# Mean nearest-neighbour distance and density of crystals that contain zirconium from calculation

The mean nearest-neighbour distance and density in this table belong to 7 crystals that contain zirconium and result from calculations with PET-OMat-S in UPET. Note the difference in origin: the calculations give the other values, while the formula gives the mean atomic mass.

```
crystal        structure  mean nearest-neighbour distance (Å)  density (g/cm³)  mean atomic mass (u)
ZrTiSe4           P4/mmm                                2.783             5.58                  75.8
ZrInIr4            F-43m                                2.775            15.72                 162.5
Zr4As5P3              Pm                                2.683             6.27                  69.4
Zr4Pd3PtSiGe3         Pm                                2.618             9.06                  93.8
ZrMoS5              I4mm                                2.295             2.32                  49.6
BaZrN2            P4/nmm                                2.258             5.73                  64.1
ZrO2                I4/m                                2.002             4.59                  41.1
```

The mean nearest-neighbour distance ranges from 2.002 Å for ZrO2 up to 2.783 Å for ZrTiSe4. Sort the table by mean nearest-neighbour distance, and the mean atomic mass mostly increases along with it. ZrTiSe4 does not fit this tendency: its mean nearest-neighbour distance is larger than that of ZrInIr4 (2.783 Å against 2.775 Å), yet its mean atomic mass is lower, 75.8 u against 162.5 u. With mean nearest-neighbour distances of 2.783 Å and 2.775 Å, ZrTiSe4 and ZrInIr4 are close in mean nearest-neighbour distance, yet their mean atomic masses (75.8 u against 162.5 u) are clearly apart.